We calculated the densities of states near the Fermi level of 8 crystals that contain zirconium with LDA, using CP2K. The results are shown in the table below. The atomic positions and cell shapes come from an earlier relaxation with PBE. The column with the mean atomic mass is different from the others, because it depends only on the formula and not on any calculation.

<table>
<tr><th>crystal</th><th>mean atomic mass (u)</th><th>DOS within 0.2 eV of the Fermi level (states/eV per atom)</th></tr>
<tr><td>Zr2CoAg (Amm2)</td><td>87.31</td><td>0.860</td></tr>
<tr><td>Zr2ZnInNi (Cmmm)</td><td>84.27</td><td>0.597</td></tr>
<tr><td>Zr3N2 (R-3c)</td><td>60.34</td><td>0.411</td></tr>
<tr><td>ZrTiN (Cmmm)</td><td>51.03</td><td>0.553</td></tr>
<tr><td>Zr2TiNiSi4 (Pm)</td><td>50.17</td><td>0.511</td></tr>
<tr><td>Zr3TiN4 (R-3m)</td><td>47.20</td><td>0.351</td></tr>
<tr><td>ZrTiSi4 (F222)</td><td>41.91</td><td>0.357</td></tr>
<tr><td>ZrTi2N3 (I4/mmm)</td><td>38.16</td><td>0.389</td></tr>
</table>

The mean atomic mass and the density of states near the Fermi level tend to go together here. In most cases, a crystal whose mean atomic mass is higher also has a density of states near the Fermi level that is higher, although there can be exceptions. We can see an exception when we compare Zr3TiN4 with ZrTi2N3. Zr3TiN4 has the higher mean atomic mass (47.20 u against 38.16 u), and yet its density of states near the Fermi level of 0.351 states/eV per atom is lower than the 0.389 states/eV per atom of ZrTi2N3. The 5 crystals that contain titanium have a mean density of states near the Fermi level of 0.432 states/eV per atom, while the rest have a mean of 0.623 states/eV per atom.